Using VASP 6.6.1 with r2SCAN, the volume per atom and transverse speed of sound were calculated for 8 crystals that contain selenium, and the results are gathered in the table.

```
crystal,structure,volume per atom (Å³),transverse speed of sound (km/s)
Hg4TeSe3,Pmm2,31.080,1.3
Cd4TeSeS2,Amm2,28.598,1.7
Pb4Te2SeS,Pmmm,31.714,1.9
Pb3TeSeS,P3m1,30.175,1.9
SnPb3Se4,Cmmm,28.967,2.0
CaSn3Se4,Pm-3m,27.105,2.4
Mg3Se2S,I-4m2,24.922,2.5
Sc2Se3,Immm,24.587,2.8
```

The volume per atom and the transverse speed of sound tend to run counter to each other, with a larger volume per atom generally accompanied by a lower transverse speed of sound. Not every crystal follows this pattern. Compare Pb4Te2SeS and Cd4TeSeS2, whose volume per atom values are 31.714 Å³ and 28.598 Å³, respectively. Although the volume per atom of Pb4Te2SeS is larger, its transverse speed of sound (1.9 km/s) is higher than that of Cd4TeSeS2 (1.7 km/s).